For 14 crystals of space group P3m1 that contain sulfur, PBE calculations in Quantum ESPRESSO yield the minimum direct gap, shear modulus and elastic constant C11 shown in the table.

\begin{tabular}{lrrr}
\hline
crystal & minimum direct gap (eV) & shear modulus (GPa) & C11 (GPa) \\
\hline
Ca2Zn2SeS3 & 1.578 & 6.06 & 63 \\
CaZnCdS3 & 1.532 & 7.77 & 69 \\
BeCdSeS & 1.007 & 22.94 & 75 \\
Mg3HgSeS3 & 0.777 & 17.12 & 75 \\
Mg3Se2S & 2.584 & 17.18 & 76 \\
ZnCd3SeS3 & 1.045 & 18.62 & 78 \\
Mg3HgS4 & 1.234 & 17.90 & 80 \\
BeCd2SeS2 & 1.467 & 21.15 & 82 \\
ZnCdHgS3 & 0.456 & 19.86 & 84 \\
MgZn2HgS4 & 0.965 & 22.46 & 89 \\
ZnBeCdS3 & 1.735 & 28.14 & 100 \\
LaLuSO2 & 2.880 & 16.54 & 106 \\
Be3HgS4 & 1.011 & 43.64 & 125 \\
ZnBeS2 & 3.106 & 43.26 & 134 \\
\hline
\end{tabular}

A higher shear modulus usually goes with a higher elastic constant C11 in this set. The trend fails for BeCdSeS against LaLuSO2: BeCdSeS leads in shear modulus (22.94 GPa against 16.54 GPa), but its elastic constant C11 is lower (75 GPa against 106 GPa). Splitting the table, the 5 crystals that contain beryllium give a mean shear modulus of 31.83 GPa, the remaining ones 15.95 GPa.